# Calculated volume per atom and density for crystals of space group Pm-3m

Table lists 14 crystals of space group Pm-3m with volume per atom and density, calculated with BLYP in VASP. The mean atomic mass column comes from the formula, not from the calculations.

| crystal | mean atomic mass (u) | volume per atom (Å³) | density (g/cm³) |
|---|---|---|---|
| B | 11 | 6.9 | 2.59 |
| Be | 9 | 10.5 | 1.42 |
| Mn | 55 | 12.4 | 7.36 |
| Ni | 59 | 13.3 | 7.34 |
| Cu | 64 | 14.9 | 7.09 |
| Nb | 93 | 21.1 | 7.32 |
| Ta | 181 | 21.6 | 13.94 |
| Ge | 73 | 21.9 | 5.51 |
| Cd | 112 | 30.3 | 6.16 |
| Ca3AsP | 45 | 31.4 | 2.39 |
| Bi | 209 | 37.9 | 9.15 |
| Tl | 204 | 38.7 | 8.78 |
| Ca | 40 | 45.5 | 1.46 |
| K | 39 | 85.5 | 0.76 |

- Crystals with a higher density mostly have a higher mean atomic mass as well.
- Exception: Mn has the higher density (7.36 g/cm³ vs 6.16 g/cm³ for Cd), but its mean atomic mass is lower (55 u vs 112 u).
- Cd is the less dense of the two even though its atoms are heavier. The reason is space: the volume per atom is 30.3 Å³ for Cd, against 12.4 Å³ for Mn.
- The highest density belongs to Ta (13.94 g/cm³) and the lowest to K (0.76 g/cm³).